### Crystals of space group Fmmm that contain molybdenum: lattice parameter a and density of states near the Fermi level

For 13 crystals of space group Fmmm that contain molybdenum, lattice parameter a and density of states near the Fermi level were calculated with VASP at the PBE level, and the results are collected below.

<table>
<tr><th>crystal</th><th>a (Å)</th><th>DOS within 0.2 eV of the Fermi level (states/eV per atom)</th></tr>
<tr><td>VMo4</td><td>3.1355</td><td>0.6</td></tr>
<tr><td>TiMo2</td><td>3.1549</td><td>1.1</td></tr>
<tr><td>TiMo4</td><td>3.1566</td><td>0.8</td></tr>
<tr><td>WMo4</td><td>3.1670</td><td>0.6</td></tr>
<tr><td>W3Mo4</td><td>3.1731</td><td>0.6</td></tr>
<tr><td>AgMo4</td><td>3.1748</td><td>0.7</td></tr>
<tr><td>W2Mo</td><td>3.1763</td><td>0.5</td></tr>
<tr><td>W5Mo2</td><td>3.1784</td><td>0.5</td></tr>
<tr><td>TaMo6</td><td>3.1805</td><td>0.5</td></tr>
<tr><td>NbMo4</td><td>3.1856</td><td>0.5</td></tr>
<tr><td>TaMo4</td><td>3.1893</td><td>0.5</td></tr>
<tr><td>NbW2Mo2</td><td>3.1917</td><td>0.5</td></tr>
<tr><td>VMo2Si6</td><td>4.5231</td><td>0.4</td></tr>
</table>

At 4.5231 Å, the lattice parameter a of VMo2Si6 is the largest in the set, while VMo4 comes lowest with 3.1355 Å. As a rule, a higher density of states near the Fermi level goes along with a smaller lattice parameter a in this table. For TiMo4 and VMo4, things go the other way: TiMo4 leads in density of states near the Fermi level with 0.8 states/eV per atom against 0.6 states/eV per atom, but its lattice parameter a is larger, at 3.1566 Å compared with 3.1355 Å. Another exception concerns AgMo4 and WMo4. With 0.7 states/eV per atom against 0.6 states/eV per atom, AgMo4 has the higher density of states near the Fermi level of the two, but its lattice parameter a (3.1748 Å) is larger than that of WMo4 (3.1670 Å). Going down the group in VMo4 3.1355 Å, NbMo4 3.1856 Å, TaMo4 3.1893 Å, the lattice parameter a increases every time.